# Crystals of three elements: volume per atom, formation energy and density

This table collects calculated values for 7 crystals of three elements. The properties shown are volume per atom, formation energy and density, and every value comes from PBE calculations in SIESTA.

```
crystal   structure  volume per atom (Å³)  formation energy (eV/atom)  density (g/cm³)
HfPbO4         Cmmm                 14.00                      -2.107              8.9
Hf2CN          R-3m                 12.25                      -1.534             13.0
Zn4SeO3        Amm2                 15.00                      -1.188              5.4
Al4RhRu3      Im-3m                 13.58                      -0.748              7.9
GeSn2S3       P-3m1                 23.73                      -0.475              4.7
Hg4Se3S          Cm                 29.82                      -0.317              7.5
K3NaPb8        P3m1                 36.21                      -0.198              6.9
```

- The crystal with the highest formation energy is K3NaPb8 (-0.198 eV/atom), and the one with the lowest formation energy is HfPbO4 (-2.107 eV/atom).
- The volume per atom and the formation energy tend to go together here. In most cases, a crystal whose volume per atom is larger also has a formation energy that is higher, although there can be exceptions.
- HfPbO4 does not follow this pattern. Its volume per atom of 14.00 Å³ is larger than the 12.25 Å³ of Hf2CN, yet its formation energy, -2.107 eV/atom, is lower than that of Hf2CN (-1.534 eV/atom).